**Calculated elastic constant C33 and bulk modulus of crystals of three elements**

The table lists the calculated elastic constant C33 and bulk modulus of 10 crystals of three elements, obtained with PET-MAD-S 1.6 in UPET.

```
crystal	C33 (GPa)	bulk modulus (GPa)
ZnSiSb2 (I-42d)	83.0	55.5
Zn5Te4S (R3m)	99.1	50.8
AlIn4As5 (R3m)	111.5	58.3
CuAgSn (R-3m)	120.2	79.0
Si14GeSn (P-42m)	130.7	81.6
Pt4Bi7Sb (R3)	137.8	91.5
ThGeSe (I4/mmm)	149.0	90.5
Al2CuAu (P3m1)	204.9	104.5
ZrTi4N5 (I4/mmm)	511.9	241.6
TaNbB2 (P-6m2)	526.1	174.1
```

The crystals with a higher elastic constant C33 mostly also have a higher bulk modulus. Zn5Te4S runs against this tendency: its elastic constant C33 is higher than that of ZnSiSb2 (99.1 GPa vs. 83.0 GPa), but its bulk modulus is lower (50.8 GPa vs. 55.5 GPa). ZrTi4N5 has the highest bulk modulus in the table (241.6 GPa), and Zn5Te4S has the lowest bulk modulus (50.8 GPa).